# Crystals of three elements: shear modulus, elastic constant C33 and Poisson's ratio

The shear modulus, elastic constant C33 and Poisson's ratio shown here for 10 crystals of three elements come from MACE-MPA-0 calculations run in MACE.

```
crystal   structure  shear modulus (GPa)  C33 (GPa)  Poisson's ratio
Ti4TaC5      I4/mmm               214.19        635           0.2047
TiSi5N8        R-3m               214.87        631           0.2064
TiNbN2        P-3m1               158.74        611           0.2938
Ti2FeRu      P4/mmm               103.39        378           0.2715
HfVNi6        P-6m2                81.26        326           0.3135
ThB2C          R-3m                90.32        286           0.2985
TaNi2Si2     I4/mmm                45.88        252           0.3733
CaZn3O4       I-42m                28.62        122           0.3787
GaInAs2         R3m                22.91        105           0.3118
AuRhBi4        I422                10.06         85           0.4324
```

Of all entries, AuRhBi4 has the highest Poisson's ratio, at 0.4324, and Ti4TaC5 the lowest, at 0.2047. Crystals with a higher shear modulus mostly have a lower Poisson's ratio. Against the tendency, TaNi2Si2 has a higher shear modulus than GaInAs2 (45.88 GPa against 22.91 GPa) and still a Poisson's ratio that is higher, 0.3733 against 0.3118.